### Volume per atom and density across crystals of space group P3m1 that contain germanium

For 11 crystals of space group P3m1 that contain germanium the volume per atom and density were computed with TPSS, using VASP, and the results are listed below. The mean atomic mass is listed for reference. It is fixed by the formula rather than computed.

| crystal | volume per atom (Å³) | density (g/cm³) | mean atomic mass (u) |
|---|---|---|---|
| ZnGeN2 | 11.8 | 5.86 | 42 |
| Si3GeSnC3 | 14.2 | 4.56 | 39 |
| Si3Ge | 20.6 | 3.16 | 39 |
| Ru2SiGe3 | 16.8 | 7.40 | 75 |
| MgGeN2 | 12.0 | 4.31 | 31 |
| K2GeSnSb2 | 34.6 | 4.11 | 86 |
| Ge5Sn | 25.7 | 5.18 | 80 |
| SiGe3Sn2 | 27.0 | 4.96 | 81 |
| Si3Ge5 | 22.3 | 4.17 | 56 |
| CaGaGeH | 17.5 | 4.36 | 46 |
| Ni3PtSiGe | 12.5 | 10.48 | 79 |

On the whole, the volume per atom rises along with the mean atomic mass: where the mean atomic mass is higher, the volume per atom is usually larger too. Ni3PtSiGe goes against this. Its mean atomic mass is higher than that of Si3Ge (79 u against 39 u), yet its volume per atom is smaller (12.5 Å³ against 20.6 Å³).

The 4 crystals that contain tin have a mean volume per atom of 25.4 Å³, while the rest average 16.2 Å³. The mean atomic mass is almost identical for Ge5Sn (80 u) and Ni3PtSiGe (79 u), while the volume per atom is quite different: 25.7 Å³ against 12.5 Å³. K2GeSnSb2 has the largest volume per atom, at 34.6 Å³, while ZnGeN2 has the smallest, at 11.8 Å³.